For 8 point defects in crystals that contain scandium, the table reports the defect formation energy and maximum gap near the Fermi level as calculated with PBEsol in Quantum ESPRESSO.

```json
[
  {"crystal": "Sc3Al2N5", "crystal structure": "C2/m", "defect": "Sc vacancy (site 1 of 2), cell of 29 atoms", "defect formation energy (eV)": 9.272, "max. gap near the Fermi level (eV)": 0.973},
  {"crystal": "ScGa2InO6", "crystal structure": "P-3m1", "defect": "O vacancy (next to 1 Ga and 3 In), cell of 29 atoms", "defect formation energy (eV)": 4.408, "max. gap near the Fermi level (eV)": 1.133},
  {"crystal": "Y2Sc2InN5", "crystal structure": "C2/m", "defect": "Y-on-Sc antisite, cell of 30 atoms", "defect formation energy (eV)": 0.447, "max. gap near the Fermi level (eV)": 0.693},
  {"crystal": "Sc3AlN4", "crystal structure": "C2/m", "defect": "N vacancy (next to 1 Al and 5 Sc), cell of 31 atoms", "defect formation energy (eV)": 3.575, "max. gap near the Fermi level (eV)": 0.530},
  {"crystal": "ScAl2N3", "crystal structure": "Immm", "defect": "H interstitial, cell of 31 atoms", "defect formation energy (eV)": 2.276, "max. gap near the Fermi level (eV)": 1.460},
  {"crystal": "YSc2InN4", "crystal structure": "I-4m2", "defect": "Y-on-In antisite, cell of 32 atoms", "defect formation energy (eV)": -4.081, "max. gap near the Fermi level (eV)": 0.522},
  {"crystal": "ScInN2", "crystal structure": "P2/m", "defect": "Sc-on-In antisite (site 2 of 2), cell of 24 atoms", "defect formation energy (eV)": -4.369, "max. gap near the Fermi level (eV)": 1.244},
  {"crystal": "ScInCu2O4", "crystal structure": "P-3m1", "defect": "In-on-Cu antisite, cell of 32 atoms", "defect formation energy (eV)": 0.292, "max. gap near the Fermi level (eV)": 0.465}
]
```

- In these crystals, the defect formation energy does not follow the maximum gap near the Fermi level in any clear way.
- The maximum gap near the Fermi level hardly differs between the N vacancy in Sc3AlN4 and the Y-on-In antisite in YSc2InN4, at 0.530 eV and 0.522 eV, while the defect formation energy differs clearly, at 3.575 eV and -4.081 eV.
- The maximum gap near the Fermi level ranges from 0.465 eV for the In-on-Cu antisite in ScInCu2O4 to 1.460 eV for the H interstitial in ScAl2N3.

These energies describe neutral defects. The pure elements serve as the source and sink for exchanged atoms.